This table covers 11 crystals of space group Cmmm. Its columns give the density of states near the Fermi level, mean nearest-neighbour distance and formation energy, computed with r2SCAN using VASP.

| crystal | DOS within 0.2 eV of the Fermi level (states/eV per atom) | mean nearest-neighbour distance (Å) | formation energy (eV/atom) |
|---|---|---|---|
| HfMoS4 | 0.78 | 2.4291 | -1.03 |
| HfW2N | 0.65 | 2.1517 | -0.37 |
| NbMoS4 | 0.64 | 2.4025 | -0.81 |
| VIrO4 | 0.52 | 1.9323 | -1.78 |
| Hf4CN | 0.41 | 2.2437 | -1.10 |
| NbW5 | 0.38 | 2.7397 | -0.03 |
| NbW7 | 0.37 | 2.7416 | -0.02 |
| NbRuO4 | 0.36 | 1.9997 | -2.07 |
| Al4CoPtRu2 | 0.35 | 2.5434 | -0.82 |
| KTa2AgS6 | 0.19 | 2.5248 | -0.86 |
| HfSnSe4 | 0.14 | 2.6411 | -0.81 |

Put the formation energy next to the mean nearest-neighbour distance. Where the formation energy is higher, the mean nearest-neighbour distance is mostly larger as well. Not every pair follows this. For HfW2N, the formation energy is -0.37 eV/atom, above the -0.86 eV/atom of KTa2AgS6. But the mean nearest-neighbour distance of HfW2N is 2.1517 Å, which is smaller than the 2.5248 Å of KTa2AgS6.